Calculations with rev-vdW-DF2 in Quantum ESPRESSO provided the band gaps of 10 crystals of three elements, which are summarized in the table below. The crystal structures used here had been relaxed beforehand with PBEsol. The mean atomic mass requires no calculation of the crystal. It is obtained from the formula alone.

```json
[
  {"crystal": "Si3Ge3N8 (R-3m)", "band gap (eV)": 2.579, "mean atomic mass (u)": 30},
  {"crystal": "BaTiO3 (Amm2)", "band gap (eV)": 2.191, "mean atomic mass (u)": 47},
  {"crystal": "BaTiO3 (P6_3/mmc)", "band gap (eV)": 1.914, "mean atomic mass (u)": 47},
  {"crystal": "AlInP2 (P-4m2)", "band gap (eV)": 1.580, "mean atomic mass (u)": 51},
  {"crystal": "MgZn2O3 (I-4m2)", "band gap (eV)": 1.449, "mean atomic mass (u)": 34},
  {"crystal": "TiSiC2 (P6_3mc)", "band gap (eV)": 1.160, "mean atomic mass (u)": 25},
  {"crystal": "GeSn5N8 (F-43m)", "band gap (eV)": 0.356, "mean atomic mass (u)": 56},
  {"crystal": "TiWN2 (P-6m2)", "band gap (eV)": 0.000, "mean atomic mass (u)": 65},
  {"crystal": "GaTlBi2 (P4/mmm)", "band gap (eV)": 0.000, "mean atomic mass (u)": 173},
  {"crystal": "BaAgP (P6_3/mmc)", "band gap (eV)": 0.000, "mean atomic mass (u)": 92}
]
```

There is a general tendency for the band gap to be smaller in crystals whose mean atomic mass is higher. Against this trend, BaTiO3 (Amm2) has a higher mean atomic mass than TiSiC2 (47 u versus 25 u), and still the band gap of BaTiO3 (Amm2) is larger: 2.191 eV against 1.160 eV. The mean band gap is 0.811 eV for the crystals outside the group of 3 that contain oxygen, and 1.851 eV within that group.